Computed maximum gap near the Fermi level and distance to the site's neighbours for a set of point defects in crystals that contain zinc

For 11 point defects in crystals that contain zinc, the maximum gap near the Fermi level and distance to the site's neighbours were calculated with PBEsol using VASP, and the results are collected in the table below.

| crystal | crystal structure | defect | max. gap near the Fermi level (eV) | mean distance to neighbours (Å) |
|---|---|---|---|---|
| ZnCdHgSe3 | Imm2 | Bi-doped, cell of 30 atoms | 0.62 | 2.84 |
| NaZnAs | P4/nmm | 25% Te, +2.25% biaxial strain in the (001) plane | 0.56 | 2.80 |
| ZnCdTeSe | R3m | Ag-doped, cell of 28 atoms | 0.47 | 2.67 |
| CaZn2P2 | C2/m | 12.5% Si, +1.5% biaxial strain in the (11-20) plane | 0.28 | 2.44 |
| ZnS | wurtzite | 12.5% Au | 1.44 | 2.42 |
| Zn3SO6 | R3 | Cu-doped, cell of 40 atoms | 0.88 | 2.10 |
| Mg3ZnO4 | Pmm2 | 16.7% Li, +0.75% biaxial strain in the (010) plane | 2.37 | 2.09 |
| ZnCdSeS | Pmm2 | N-doped, cell of 32 atoms | 0.79 | 2.06 |
| MgZnO2 | I-42d | Mn-doped, +0.75% biaxial strain in the (001) plane, cell of 32 atoms | 0.82 | 2.02 |
| Zn3SeS2 | P3m1 | 12.5% N | 1.45 | 1.96 |
| Mg2Zn3O5 | Cm | 16.7% Al | 1.59 | 1.80 |

As a rule, though not in every case, the maximum gap near the Fermi level is smaller where the distance to the site's neighbours is larger. Compare Bi-doped ZnCdHgSe3 with CaZn2P2 with 12.5% Si: the former has the larger distance to the site's neighbours, at 2.84 Å against 2.44 Å, but its maximum gap near the Fermi level of 0.62 eV is larger than the 0.28 eV of CaZn2P2 with 12.5% Si. For the 3 entries that contain magnesium, the mean maximum gap near the Fermi level comes to 1.59 eV. For all other entries it is 0.81 eV.